Table of distance to the site's neighbours and change in volume per atom, point defects in crystals that contain lead

For 6 point defects in crystals that contain lead, the distance to the site's neighbours and change in volume per atom were calculated with r2SCAN+rVV10+SOC in the unnamed code. The values are given below.

| crystal | crystal structure | defect | mean distance to neighbours (Å) | change in volume (%) |
|---|---|---|---|---|
| GePb3TeSe3 | Cm | 8.33% Cl | 3.191 | 0.011 |
| Pb2SeS | R-3m | Bi-doped, cell of 28 atoms | 2.960 | 0.054 |
| Sn3Pb3Se5S | P3m1 | Sb-doped, cell of 48 atoms | 2.877 | 0.730 |
| PbS | rock salt | Ca-doped, cell of 54 atoms | 2.872 | -0.348 |
| PbO | P6_3mc | Sb-doped, cell of 32 atoms | 2.070 | -1.231 |
| PbO2 | Pa-3 | 6.25% Ge | 1.936 | -2.502 |

The distance to the site's neighbours of GePb3TeSe3 with 8.33% Cl, 3.191 Å, is the largest distance to the site's neighbours in the table. At the other end stands PbO2 with 6.25% Ge with 1.936 Å. Crystals with a larger distance to the site's neighbours mostly have a larger change in volume per atom as well. Against the tendency, the change in volume per atom of GePb3TeSe3 with 8.33% Cl is smaller than that of Sb-doped Sn3Pb3Se5S (0.011 % against 0.730 %), although GePb3TeSe3 with 8.33% Cl has the larger distance to the site's neighbours (3.191 Å against 2.877 Å).